In this example, VASP 6.6.1 and r2SCAN were used to calculate the volume per atom and effective hole mass for 15 crystals that contain magnesium, and the results are collected in the table below. Keep in mind that the mean atomic mass needs no calculation of this kind, since the formula already fixes it.

| crystal | volume per atom (Å³) | hole mass (mₑ) | mean atomic mass (u) |
|---|---|---|---|
| Mg2AlGa3O8 (R-3m) | 10.156 | 1.4 | 29 |
| MgBrF (P6_3/mmc) | 22.942 | 1.6 | 41 |
| MgZn2O3 (Cm) | 11.844 | 0.9 | 34 |
| MgSc2O4 (R3m) | 12.201 | 1.1 | 25 |
| Mg3Zn2CdO6 (P3m1) | 12.519 | 1.3 | 34 |
| Mg3ZnSi2Sn2O12 (P1) | 11.136 | 2.5 | 31 |
| Mg2ZnCd2Se2S3 (Cm) | 24.283 | 0.7 | 59 |
| Mg2CdHgSeS3 (Amm2) | 24.959 | 0.5 | 67 |
| MgTi2O5 (Cmcm) | 11.368 | 1.1 | 25 |
| Na2MgSiO4 (C222_1) | 12.735 | 3.2 | 20 |
| MgZnSeS (P3m1) | 22.693 | 0.5 | 50 |
| CaMg3Te8 (R-3) | 31.139 | 0.5 | 94 |
| MgCd2Se3 (P3m1) | 27.985 | 0.3 | 81 |
| MgCd4HgS6 (Cm) | 25.083 | 0.4 | 72 |
| Mg2SiSnAs4 (I-4) | 25.449 | 0.3 | 62 |

The 3 crystals that contain silicon have a mean effective hole mass of 2.0 mₑ. For the others, the mean is 0.9 mₑ. Next, compare mean atomic mass and effective hole mass. In this table, a higher mean atomic mass usually goes along with a smaller effective hole mass. Exceptions do occur, such as MgBrF compared with MgSc2O4. With 41 u against 25 u, MgBrF has the higher mean atomic mass, but its effective hole mass (1.6 mₑ) is larger than that of MgSc2O4 (1.1 mₑ).

One caution: a calculation like this cannot show that all of these crystals can be made, and some of them exist only on paper.